Maximum shift of a host atom and defect formation energy calculated for point defects in crystals that contain sulfur

This table reports the maximum shift of a host atom and defect formation energy of 11 point defects in crystals that contain sulfur, calculated with SevenNet-l3i5+D3(BJ) using SevenNet 0.13.0.

| crystal | crystal structure | defect | max. shift of a host atom (Å) | defect formation energy (eV) |
|---|---|---|---|---|
| MgCdS2 | P3m1 | Mg-on-Cd antisite, cell of 36 atoms | 0.10 | -1.683 |
| Cd4Hg2Se3S3 | P3m1 | Li interstitial, cell of 37 atoms | 0.16 | -1.382 |
| Hf2TiS6 | P-3m1 | Hf-on-Ti antisite, cell of 36 atoms | 0.08 | -0.971 |
| Cd6Se5S | R3 | S-on-Se antisite (site 2 of 3), cell of 24 atoms | 0.09 | -0.222 |
| GaInSeS | P-6m2 | Ga interstitial, cell of 33 atoms | 0.18 | 0.243 |
| SnS2 | CdI2 type | S interstitial, +1.6% biaxial strain in the (0001) plane, cell of 28 atoms | 1.49 | 2.033 |
| W3MoTe4S4 | P3m1 | W vacancy (site 2 of 3), cell of 35 atoms | 0.26 | 2.290 |
| Cd3SeS2 | P3m1 | Cd-on-Se antisite, cell of 24 atoms | 0.54 | 2.937 |
| W2Mo2Se7S | P3m1 | S-on-W antisite (site 2 of 2), cell of 36 atoms | 0.28 | 3.426 |
| LiScS2 | P3m1 | Li vacancy (3-fold site), cell of 35 atoms | 0.17 | 3.501 |
| Sr2SnS4 | Ama2 | Sr vacancy (7-fold site), cell of 27 atoms | 1.18 | 6.083 |

Crystals with a larger maximum shift of a host atom tend to have a higher defect formation energy as well. One deviation concerns the S interstitial in SnS2 and the Li vacancy in LiScS2, where the maximum shift of a host atom is larger for the S interstitial in SnS2 (1.49 Å, compared with 0.17 Å for the Li vacancy in LiScS2) but the defect formation energy of the S interstitial in SnS2 (2.033 eV) is lower than that of the Li vacancy in LiScS2 (3.501 eV). The smallest maximum shift of a host atom is found for the Hf-on-Ti antisite in Hf2TiS6 (0.08 Å), the largest maximum shift of a host atom for the S interstitial in SnS2 (1.49 Å). For each defect, the energy refers to a neutral defect and to atoms exchanged with the pure elements.